For 10 sheets that contain tin, the density of states near the Fermi level and mean nearest-neighbour distance were calculated with r2SCAN+rVV10, using VASP, and the results are collected in the table.

| crystal | form | DOS within 0.2 eV of the Fermi level (states/eV per atom) | mean nearest-neighbour distance (Å) |
|---|---|---|---|
| ZrHfSn2Te8 | single layer | 0.29 | 2.897 |
| SnTeS | turned 180°, Te over S | 0.30 | 2.725 |
| ZrSnSe4 | 4 layers | 0.15 | 2.690 |
| Ti2MoSn2Se10 | single layer | 0.43 | 2.572 |
| VSn2Se5S | 2 layers | 0.28 | 2.499 |
| TiSnSeS3 | 2 layers | 0.11 | 2.496 |
| MoSnSe2S2 | single layer | 0.30 | 2.494 |
| WSnSeS3 | single layer | 0.26 | 2.465 |
| ReSnS4 | 2 layers | 0.39 | 2.301 |
| Si4Ge2SnC3 | 2 layers | 0.15 | 2.025 |

The mean nearest-neighbour distance and the density of states near the Fermi level show no clear relation in this table.